VASP calculations with PBEsol give the lattice parameter a and longitudinal speed of sound of the 14 crystals with the half-Heusler structure listed here.

```json
[
  {"crystal": "BaSrSi", "a (Å)": 7.7207, "longitudinal speed of sound (km/s)": 3.398},
  {"crystal": "ZrRuTe", "a (Å)": 6.2463, "longitudinal speed of sound (km/s)": 5.297},
  {"crystal": "TaRuBi", "a (Å)": 6.2339, "longitudinal speed of sound (km/s)": 4.313},
  {"crystal": "YPtP", "a (Å)": 6.2244, "longitudinal speed of sound (km/s)": 4.151},
  {"crystal": "NbRuSb", "a (Å)": 6.1217, "longitudinal speed of sound (km/s)": 5.543},
  {"crystal": "TiOsTe", "a (Å)": 6.1047, "longitudinal speed of sound (km/s)": 4.954},
  {"crystal": "ScNiSb", "a (Å)": 6.0358, "longitudinal speed of sound (km/s)": 5.579},
  {"crystal": "NbGaPt", "a (Å)": 5.9932, "longitudinal speed of sound (km/s)": 5.043},
  {"crystal": "HfRuSi", "a (Å)": 5.9723, "longitudinal speed of sound (km/s)": 4.743},
  {"crystal": "AlCuGe", "a (Å)": 5.8310, "longitudinal speed of sound (km/s)": 4.429},
  {"crystal": "MgNiAs", "a (Å)": 5.7213, "longitudinal speed of sound (km/s)": 5.335},
  {"crystal": "AlCuRu", "a (Å)": 5.6097, "longitudinal speed of sound (km/s)": 4.999},
  {"crystal": "LiTlC", "a (Å)": 5.5152, "longitudinal speed of sound (km/s)": 4.230},
  {"crystal": "AlCoCu", "a (Å)": 5.4652, "longitudinal speed of sound (km/s)": 5.010}
]
```

The longitudinal speed of sound is highest for ScNiSb, at 5.579 km/s, and lowest for BaSrSi, at 3.398 km/s. No clear trend links the longitudinal speed of sound to the lattice parameter a for these crystals.